### Computed volume per atom and formation energy for a set of crystals that contain phosphorus

The table below gives the volume per atom and formation energy of 12 crystals that contain phosphorus, as calculated with r2SCAN in VASP 6.6.1. The values of mean atomic mass are taken from the formula of each crystal and were not calculated.

| crystal | volume per atom (Å³) | mean atomic mass (u) | formation energy (eV/atom) |
|---|---|---|---|
| B4SbP3 (Amm2) | 13.177 | 32.2 | -0.156 |
| MgGeP2 (R-3m) | 17.678 | 39.7 | -0.102 |
| Al4As2PN (R3m) | 18.902 | 37.8 | -0.600 |
| AlGa3P4 (Cm) | 20.298 | 45.0 | -0.567 |
| Si5GeP8 (Cc) | 20.658 | 32.9 | -0.007 |
| Ga6Sb2P3N (P3m1) | 21.408 | 64.1 | -0.195 |
| Al5GaSb2P4 (Cm) | 23.123 | 47.7 | -0.488 |
| GaInAsP (I-4m2) | 24.242 | 72.6 | -0.392 |
| Mg2PBr (P-6m2) | 24.309 | 39.9 | -0.912 |
| Y2PTe2S (P-3m1) | 24.703 | 82.7 | -0.957 |
| CaMgPb2P4 (I-4) | 28.659 | 75.3 | -0.266 |
| BiP (wurtzite) | 31.621 | 120.0 | 0.248 |

At the upper end of the range in volume per atom stands BiP, with 31.621 Å³. At the lower end stands B4SbP3, with 13.177 Å³. In general, a higher mean atomic mass is accompanied by a larger volume per atom, though the relation is not strict. An exception is found in Ga6Sb2P3N and Mg2PBr. The mean atomic mass of Ga6Sb2P3N is higher (64.1 u against 39.9 u), but its volume per atom, at 21.408 Å³, is smaller than that of Mg2PBr, at 24.309 Å³.